**Computed maximum gap near the Fermi level, distance to the site's neighbours, maximum atomic spin moment and change in volume per atom for point defects in crystals that contain potassium**

Here I report calculated maximum gap near the Fermi level, distance to the site's neighbours, maximum atomic spin moment and change in volume per atom for 6 point defects in crystals that contain potassium. All values come from PBE calculations carried out in SIESTA.

| crystal | crystal structure | defect | max. gap near the Fermi level (eV) | mean distance to neighbours (Å) | max. spin moment of an atom (μB) | change in volume (%) |
|---|---|---|---|---|---|---|
| KMgF3 | cubic perovskite | 12.5% Bi | 5.7 | 2.3101 | 0.380 | 9.38 |
| K6BrCl5 | C2/m | 10% S | 3.9 | 3.2313 | 0.844 | 0.76 |
| K5Br2Cl3 | C2/m | 16.7% S | 3.5 | 3.2585 | 0.909 | 0.75 |
| KSrCO3F | Amm2 | Bi-doped, +2% biaxial strain in the (11-20) plane, cell of 28 atoms | 2.6 | 2.6518 | 0.568 | -0.66 |
| K2CaC2O6 | R-3m | 25% Sr | 2.2 | 2.7515 | 0.230 | -4.51 |
| K2Te | Immm | Sb-doped, +1% biaxial strain in the (110) plane, cell of 24 atoms | 1.3 | 3.6186 | 0.699 | 0.36 |

I find the largest maximum gap near the Fermi level for KMgF3 with 12.5% Bi and the smallest for Sb-doped K2Te, at 5.7 eV and 1.3 eV respectively. As a rule, though not without exceptions, the crystals with a larger change in volume per atom are also those whose maximum gap near the Fermi level is larger. An exception: Sb-doped K2Te has a larger change in volume per atom than Bi-doped KSrCO3F (0.36 % against -0.66 %), yet its maximum gap near the Fermi level of 1.3 eV is smaller than the 2.6 eV of Bi-doped KSrCO3F.